For 11 sheets that contain tin, the mean nearest-neighbour distance and band gap were computed with SIESTA 5.4.2 using PW91. The values are collected in the table below.

| crystal | mean nearest-neighbour distance (Å) | band gap (eV) |
|---|---|---|
| VSnSe2S2 | 2.50 | 0.0 |
| Mg2SnTeSe6 | 2.66 | 0.8 |
| SnBiSbSe4 | 2.94 | 0.6 |
| ZrSnSe4 | 2.74 | 0.0 |
| SnSeS | 2.68 | 1.0 |
| PtSnSe4 | 2.59 | 1.4 |
| SnO | 2.18 | 2.0 |
| VSnSe4 | 2.58 | 0.0 |
| TiSnS4 | 2.50 | 0.0 |
| InSnBiSe4 | 2.90 | 0.7 |
| Mg2SnSe6S | 2.57 | 1.5 |

Similar as they are in mean nearest-neighbour distance (2.59 Å for PtSnSe4, 2.58 Å for VSnSe4), these two crystals are far apart in band gap (1.4 eV and 0.0 eV). In this set, knowing the mean nearest-neighbour distance of a crystal says little about its band gap.